For 9 crystals of two elements we calculated the cohesive energies with r2SCAN+rVV10, using the unnamed plane-wave code. The results are collected in the table below. The mean atomic mass given in the table is derived from the composition alone and is not a result of the calculations.

| crystal | structure | mean atomic mass (u) | cohesive energy (eV/atom) |
|---|---|---|---|
| BaF2 | P6_3/mmc | 58.4 | 5.5 |
| CoSb | NiAs type | 90.3 | 3.9 |
| PbTe | Pnma | 167.4 | 3.2 |
| SnCl | P6_3mc | 77.1 | 3.1 |
| AlPd | CsCl type | 66.7 | 5.0 |
| ZnSe | F-43m | 72.2 | 3.0 |
| HgF | I4/mmm | 109.8 | 2.2 |
| NiAl | CsCl type | 42.8 | 5.0 |
| Zr2Si | I4/mcm | 70.2 | 6.4 |

The highest cohesive energy in the table is that of Zr2Si (6.4 eV/atom), and the lowest is that of HgF (2.2 eV/atom). A higher cohesive energy is, on the whole, accompanied by a lower mean atomic mass. Zr2Si and NiAl depart from this pattern: with 6.4 eV/atom against 5.0 eV/atom, Zr2Si has the higher cohesive energy, yet its mean atomic mass of 70.2 u is higher than the 42.8 u found for NiAl.